**Table of shear modulus and maximum zone-centre phonon frequency without LO shift: crystals of space group Immm**

This table holds the shear modulus and maximum zone-centre phonon frequency without LO shift of 14 crystals of space group Immm. All values were computed in UPET at the PET-OMAD-S level.

```
crystal     shear modulus (GPa)  max. phonon at Γ, no LO shift (cm⁻¹)
HfTa2V2C5                   168                                   697
NbAl2C3                     116                                   697
NbV3SiC3                    103                                   680
Sc5In2N7                    124                                   633
ZrHf2C3                     152                                   614
Lu2Sc3N5                    156                                   611
YSc2N3                      141                                   552
Cs2PtS2                      18                                   340
Mg5Se4S                      44                                   302
GaBSbAs                      26                                   281
MgZn2Se3                     38                                   239
NbPt2                       105                                   198
MgHg2Se3                     20                                   192
GaIn3Te3Se                   19                                   139
```

Averaged over the 4 crystals that contain carbon, the maximum zone-centre phonon frequency without LO shift is 672 cm⁻¹. Over the rest it is 349 cm⁻¹. As a tendency, the crystals with the higher maximum zone-centre phonon frequencies without LO shift are also those with the higher shear moduli, with some exceptions. This does not hold for NbAl2C3 against Lu2Sc3N5. With 697 cm⁻¹ its maximum zone-centre phonon frequency without LO shift is higher than the 611 cm⁻¹ of Lu2Sc3N5, but its shear modulus is lower: 116 GPa compared with 156 GPa.